# Calculated elastic constant C12, mean nearest-neighbour distance and elastic constant C33 of crystals that contain yttrium

Calculations with PET-OMat-S in UPET gave the elastic constant C12, mean nearest-neighbour distance and elastic constant C33 of 12 crystals that contain yttrium, which the table reports.

```
crystal     structure  C12 (GPa)  mean nearest-neighbour distance (Å)  C33 (GPa)
YSc2Ga2N5        R-3m     124.50                                2.235        353
YCoIrSi2        I-4m2     108.34                                2.495        266
Y2NiSi3         P-6m2      98.42                                2.554        123
Y4TaN5             I4      87.34                                2.239        228
YCdPt            I4mm      78.99                                2.952        119
YZn4Al8        I4/mmm      63.70                                2.692        102
Ca2Y2As2C       P-6m2      54.28                                2.685        117
YSn2Pb         P4/mmm      45.89                                3.375         78
LiY3Mg2Pd2       R-3m      45.18                                2.883         40
YAlAsP            R3m      34.79                                2.542        122
LiY2ZnIn2       P-6m2      29.21                                2.921         62
CeY              R-3m      10.91                                3.512         72
```

Crystals with a higher elastic constant C12 tend to have a higher elastic constant C33. The tendency does not hold for YZn4Al8 compared with YAlAsP. Although the elastic constant C12 of YZn4Al8 is higher, at 63.70 GPa against 34.79 GPa, its elastic constant C33 of 102 GPa is lower than the 122 GPa of YAlAsP. YSc2Ga2N5 shows the highest elastic constant C33 in the table, 353 GPa. The lowest elastic constant C33, 40 GPa, belongs to LiY3Mg2Pd2.